This table collects energy above the bulk and effective hole mass for 9 sheets that contain selenium, all obtained from optB88-vdW calculations in CP2K 2026.2.

| crystal | form | energy above the bulk (J/m²) | hole mass (mₑ) |
|---|---|---|---|
| HfPtSe2S2 | single layer | 0.44 | 0.33 |
| HfSeS | 3 layers | 0.42 | 0.20 |
| W2Se3S | 2 layers | 0.42 | 1.09 |
| WSe2 | 2 layers | 0.41 | 1.25 |
| HfSe2 | 4 layers | 0.41 | 0.19 |
| WMoSe4 | single layer | 0.41 | 0.56 |
| PtSnSe4 | 2 layers | 0.38 | 0.45 |
| Hf3Se5S | single layer | 0.37 | 0.20 |
| Al2SeS | 3 layers | 0.34 | 4.66 |

HfPtSe2S2 has the highest energy above the bulk in the table, 0.44 J/m², and Al2SeS the lowest, 0.34 J/m². In this table, the energy above the bulk and the effective hole mass show no clear relation.